# Data set: density of states near the Fermi level and Fermi velocity of crystals that contain hafnium

What follows is a table of density of states near the Fermi level and Fermi velocity for 8 crystals that contain hafnium, computed with FLEUR at the PBE level. The calculations start from crystal structures that had previously been relaxed with PBEsol.

```
crystal  structure  DOS within 0.2 eV of the Fermi level (states/eV per atom)  mean Fermi velocity (×10⁵ m/s)
HfN      rock salt                                                       0.30                            11.0
Hf2CN       P4/mmm                                                       0.22                             9.0
HfNbC2        R-3m                                                       0.31                             6.4
HfNbCN       P-6m2                                                       0.39                             6.0
HfMoN         P3m1                                                       0.31                             5.8
HfBe2Co    Heusler                                                       0.45                             4.3
LiZr2Hf       Pmm2                                                       1.21                             2.5
HfMoC         P3m1                                                       0.66                             2.2
```

Across the table, crystals with a higher Fermi velocity tend to have a lower density of states near the Fermi level, although the trend is not strict. An example that runs the other way is HfN, whose Fermi velocity of 11.0 ×10⁵ m/s is higher than the 9.0 ×10⁵ m/s of Hf2CN, while its density of states near the Fermi level, 0.30 states/eV per atom, is higher than the 0.22 states/eV per atom found for Hf2CN. The density of states near the Fermi level ranges from 0.22 states/eV per atom for Hf2CN up to 1.21 states/eV per atom for LiZr2Hf.